How crystals of space group Imm2 compare in mean nearest-neighbour distance, maximum atomic spin moment and density

What follows are the calculated mean nearest-neighbour distance, maximum atomic spin moment and density of 13 crystals of space group Imm2. The method was PBE, and the program was VASP.

```
crystal      mean nearest-neighbour distance (Å)  max. spin moment of an atom (μB)  density (g/cm³)
EuAl2In2                                   2.855                              6.61              5.8
Zr2InMo2Te8                                2.765                              0.14              6.6
Ta4Al7Co                                   2.718                              0.54              8.5
GdZnCu                                     2.715                              6.84              8.1
VW3Si5                                     2.626                              0.83              9.8
Co3Re                                      2.501                              0.96             12.9
Sr2IrS2O2                                  2.295                              0.16              5.9
MgZn3CoO5                                  2.139                              2.56              6.0
SrRu2PbO6                                  2.112                              1.29              7.8
Ti2NbSnO8                                  1.997                              0.08              5.2
MgCr4FeO8                                  1.986                              3.43              4.7
MgCu2O3                                    1.971                              0.53              4.7
LiTiFeO4                                   1.968                              3.69              4.0
```

For this set of crystals, the maximum atomic spin moment does not track the density. GdZnCu has the largest maximum atomic spin moment in the table. The smallest belongs to Ti2NbSnO8.